Calculations with SevenNet-l3i5, carried out in SevenNet, gave the elastic constant C13, elastic constant C33 and density of 8 crystals of space group P6_3/mmc shown in the table.

| crystal | C13 (GPa) | C33 (GPa) | density (g/cm³) |
|---|---|---|---|
| Pd2Si | 131.84 | 167.2 | 9.17 |
| Zr4AlN3 | 134.77 | 293.5 | 6.22 |
| AlInSe3 | 37.84 | 95.0 | 5.02 |
| LaAlSe3 | 53.76 | 72.3 | 4.74 |
| Zn2Al2O5 | 102.39 | 346.0 | 4.62 |
| KCuAs | 12.71 | 37.0 | 3.89 |
| Cs3CuS | 19.34 | 42.5 | 3.42 |
| NaLiSe2 | 9.72 | 47.3 | 3.42 |

With 346.0 GPa, Zn2Al2O5 showed the highest elastic constant C33 of all entries. At the other end, the elastic constant C33 of KCuAs was 37.0 GPa. On the whole, the elastic constant C13 and the elastic constant C33 rose together: crystals whose elastic constant C13 was higher mostly also had a higher elastic constant C33. An exception was Pd2Si, whose elastic constant C13 of 131.84 GPa exceeded the 102.39 GPa of Zn2Al2O5, while its elastic constant C33 of 167.2 GPa was lower than the 346.0 GPa of Zn2Al2O5.